**Results for crystals of space group Pnma: band gaps**

The following table holds results for 9 crystals of space group Pnma, namely their band gaps. These were computed with HSE06 in VASP. The crystal structures used here were relaxed beforehand with r2SCAN. The mean atomic mass follows from the formula of each crystal, so it is known before any calculation is run.

\begin{tabular}{lrr}
\hline
crystal & band gap (eV) & mean atomic mass (u) \\
\hline
Li3PO4 & 7.9 & 14.47 \\
YCrO3 & 4.1 & 37.78 \\
Ga2Se3 & 2.2 & 75.27 \\
Lu2S3 & 1.5 & 89.22 \\
PbCl2 & 4.9 & 92.70 \\
ZrPtSi & 0.0 & 104.80 \\
TlAgS & 1.1 & 114.77 \\
TlAgSe & 1.2 & 130.41 \\
TlAgTe & 1.1 & 146.62 \\
\hline
\end{tabular}

The largest band gap in the table belongs to Li3PO4 (7.9 eV), and the smallest to ZrPtSi (0.0 eV). In this table, a larger band gap mostly goes along with a lower mean atomic mass. Ga2Se3 and PbCl2 are one counterexample. The band gap of PbCl2 (4.9 eV) is larger than that of Ga2Se3 (2.2 eV), but the mean atomic mass of PbCl2 (92.70 u) is higher than that of Ga2Se3 (75.27 u). In the series TlAgS 1.1 eV, TlAgSe 1.2 eV, TlAgTe 1.1 eV, only one element changes, moving down a group of the periodic table, but the band gap neither rises nor falls all the way. Among the crystals, 3 contain thallium. Their mean band gap is 1.1 eV, compared with 3.4 eV for the remaining ones.